Listed here are substitution energy, density of states near the Fermi level and distance to the site's neighbours for 16 gold-doped crystals. They were obtained from calculations with the unnamed plane-wave code at the HSE06 level.

| crystal | crystal structure | defect | substitution energy (eV) | DOS within 0.4 eV of the Fermi level (states/eV per atom) | mean distance to neighbours (Å) |
|---|---|---|---|---|---|
| MoN | P6_3/mmc | Au-doped, cell of 32 atoms | 6.16 | 0.31 | 2.347 |
| HfN | rock salt | Au-doped, cell of 54 atoms | 5.95 | 0.22 | 2.434 |
| AlRu | CsCl type | Au-doped, cell of 32 atoms | 3.14 | 0.58 | 2.595 |
| AlIr | CsCl type | Au-doped, cell of 32 atoms | 2.91 | 0.21 | 2.621 |
| PtSn2 | fluorite | Au-doped, cell of 24 atoms | 1.56 | 0.31 | 2.869 |
| Pd2Si | P-62m | Au-doped, cell of 27 atoms | 1.37 | 0.14 | 2.520 |
| PtMo3 | Pm-3n | Au-doped, cell of 32 atoms | 1.27 | 0.77 | 2.790 |
| AlCuPt2 | P4/mmm | Au-doped, cell of 32 atoms | 0.85 | 0.17 | 2.763 |
| Pt2Si | P31m | Au-doped, cell of 27 atoms | 0.82 | 0.10 | 2.821 |
| AlPt3 | Cu3Au type | Au-doped, cell of 32 atoms | 0.76 | 0.47 | 2.776 |
| Pt2Ge | P-62m | Au-doped, cell of 27 atoms | 0.63 | 0.12 | 2.860 |
| CuPt7 | Fm-3m | Au-doped, cell of 32 atoms | 0.50 | 0.81 | 2.779 |
| VPt3 | I4/mmm | Au-doped, cell of 32 atoms | 0.44 | 0.53 | 2.793 |
| AgPt3 | Cu3Au type | Au-doped, cell of 32 atoms | 0.23 | 0.63 | 2.826 |
| InPd3 | I4/mmm | Au-doped, cell of 32 atoms | 0.22 | 0.27 | 2.858 |
| In | I4/mmm | Au-doped, cell of 32 atoms | -0.02 | 0.40 | 3.251 |

In general, the distance to the site's neighbours is smaller where the substitution energy is higher. The relation is a tendency, not a rule. A counterexample is Au-doped PtSn2 against Au-doped CuPt7: its substitution energy is higher (1.56 eV against 0.50 eV), but its distance to the site's neighbours of 2.869 Å is larger than the 2.779 Å of Au-doped CuPt7. Energies are for neutral defects, with the pure elements as the source and sink of exchanged atoms.